Calculated band gaps of crystals that contain selenium

Calculations with VASP at the G0W0@r2SCAN level furnish the band gaps of the 8 crystals that contain selenium collected in the following table. Before these calculations, the structures were relaxed using r2SCAN. It should be borne in mind that the mean atomic mass follows from the formula rather than from the calculations.

| crystal | structure | band gap (eV) | mean atomic mass (u) |
|---|---|---|---|
| CuBSe2 | I-42d | 2.083 | 58 |
| LiGaSe2 | I-42d | 3.758 | 59 |
| Zn2SeS | I-42d | 3.074 | 60 |
| Zn2AlAgSe2S2 | Fmm2 | 2.794 | 61 |
| ZnSe | P6_3mc | 2.556 | 72 |
| Ag3PSe4 | Pmn2_1 | 1.381 | 84 |
| Cd2SeS | I-42d | 1.834 | 84 |
| Ag6AsPSe8 | Pm | 1.046 | 87 |

Taken as a whole, the table shows the mean atomic mass decreasing as the band gap increases, albeit not in every case. Compare Zn2SeS with CuBSe2: the band gap is larger for Zn2SeS (3.074 eV, against 2.083 eV), whereas the mean atomic mass is higher (60 u, against 58 u). No crystal in the table exceeds LiGaSe2 in band gap (3.758 eV), and none falls below Ag6AsPSe8 (1.046 eV).